## A table of computed transverse speed of sound, Young's modulus, lattice parameter a and density for crystals of space group Fm-3m that contain oxygen

The table lists 17 crystals of space group Fm-3m that contain oxygen with their transverse speed of sound, Young's modulus, lattice parameter a and density. We calculated these values with PBEsol, using the unnamed plane-wave code.

| crystal | transverse speed of sound (km/s) | Young's modulus (GPa) | a (Å) | density (g/cm³) |
|---|---|---|---|---|
| SrMgTi2O6 | 4.914 | 269.9 | 7.696 | 4.4 |
| KBaTi2O6 | 4.468 | 249.3 | 7.888 | 5.0 |
| Sr2TiRuO6 | 4.139 | 257.6 | 7.791 | 5.9 |
| Ca2GaOsO6 | 3.584 | 212.0 | 7.704 | 6.3 |
| Ba2TiMoO6 | 4.011 | 272.0 | 7.980 | 6.7 |
| BaSrGe2O6 | 4.261 | 296.2 | 7.718 | 6.7 |
| Ba2TiRuO6 | 3.911 | 266.2 | 7.937 | 6.9 |
| SrCaHf2O6 | 3.751 | 249.6 | 8.180 | 7.0 |
| BaTi2PbO6 | 3.852 | 270.4 | 7.890 | 7.3 |
| SrNb2PbO6 | 2.841 | 160.9 | 8.057 | 7.3 |
| Ba2TiPbO6 | 3.384 | 214.5 | 8.232 | 7.5 |
| Ba2TiTaO6 | 3.741 | 267.9 | 8.050 | 7.6 |
| Ba2TaAlO6 | 3.691 | 261.9 | 7.938 | 7.7 |
| Ba2TlRuO6 | 2.746 | 154.9 | 8.296 | 7.9 |
| KBaTa2O6 | 3.782 | 290.1 | 8.057 | 8.1 |
| LiInW2O6 | 3.430 | 250.7 | 7.826 | 8.1 |
| TiSnPb2O6 | 2.299 | 127.7 | 7.992 | 8.8 |

The density spans from 4.4 g/cm³ for SrMgTi2O6 to 8.8 g/cm³ for TiSnPb2O6. In most cases, the crystals with a higher transverse speed of sound have a lower density. Compare KBaTa2O6 with SrNb2PbO6. The transverse speed of sound is higher for KBaTa2O6 (3.782 km/s against 2.841 km/s). The density is higher for KBaTa2O6 (8.1 g/cm³ against 7.3 g/cm³). For the 5 crystals that contain strontium, the density averages 6.3 g/cm³. For the others, it averages 7.3 g/cm³.